### Crystals of space group P6/mmm that contain germanium and their calculated net spin moment per atom and density

Calculated values of the net spin moment per atom and density for 10 crystals of space group P6/mmm that contain germanium are summarized below. The calculations used PBE as implemented in VASP 6.6.1.

| crystal | net moment per atom (μB) | density (g/cm³) |
|---|---|---|
| HfCo6Ge6 | 0.00 | 9.35 |
| LuCo6Ge6 | 0.00 | 9.16 |
| ZrCo6Ge6 | 0.00 | 8.46 |
| ScCo6Ge6 | 0.00 | 8.07 |
| NdMn6Ge6 | 1.12 | 7.89 |
| MgCo6Ge6 | 0.00 | 7.88 |
| ScMn6Ge6 | 0.89 | 7.31 |
| YMn6Si2Ge2Sn2 | 0.91 | 7.19 |
| EuGe2 | 2.29 | 6.97 |
| YMn6Si4Ge2 | 0.86 | 6.27 |

Taking only the 5 crystals that contain cobalt, the mean net spin moment per atom comes to 0.00 μB. Over all other entries it is 1.21 μB. As a rule, though not without exceptions, the crystals with the larger net spin moments per atom show the lower densities. NdMn6Ge6 runs against this trend. Its net spin moment per atom is larger than that of YMn6Si4Ge2 (1.12 μB against 0.86 μB), yet its density is higher (7.89 g/cm³ against 6.27 g/cm³).